## Density of states near the Fermi level and maximum atomic spin moment of crystals of two elements

The table lists density of states near the Fermi level and maximum atomic spin moment for 8 crystals of two elements, all calculated at the r2SCAN+rVV10 level with the unnamed plane-wave code.

| crystal | structure | DOS within 0.2 eV of the Fermi level (states/eV per atom) | max. spin moment of an atom (μB) |
|---|---|---|---|
| TmMg3 | Cu3Au type | 2.60 | 1.54 |
| CoCu | CsCl type | 0.84 | 1.84 |
| Co2Mo | cubic Laves | 0.96 | 1.92 |
| Co3Pt | Cu3Au type | 0.69 | 2.07 |
| ThFe2 | cubic Laves | 1.13 | 2.49 |
| FeTe | P4/nmm | 0.58 | 2.70 |
| MnAl | P4/mmm | 0.51 | 2.75 |
| Fe7Ni2 | P-31m | 0.60 | 2.94 |

At 2.60 states/eV per atom, the density of states near the Fermi level of TmMg3 is the highest in the set, while MnAl sits at the bottom with 0.51 states/eV per atom. A larger maximum atomic spin moment tends to come with a lower density of states near the Fermi level in this set. ThFe2 and CoCu go against this: ThFe2 has the larger maximum atomic spin moment (2.49 μB against 1.84 μB), yet its density of states near the Fermi level is higher, 1.13 states/eV per atom against 0.84 states/eV per atom.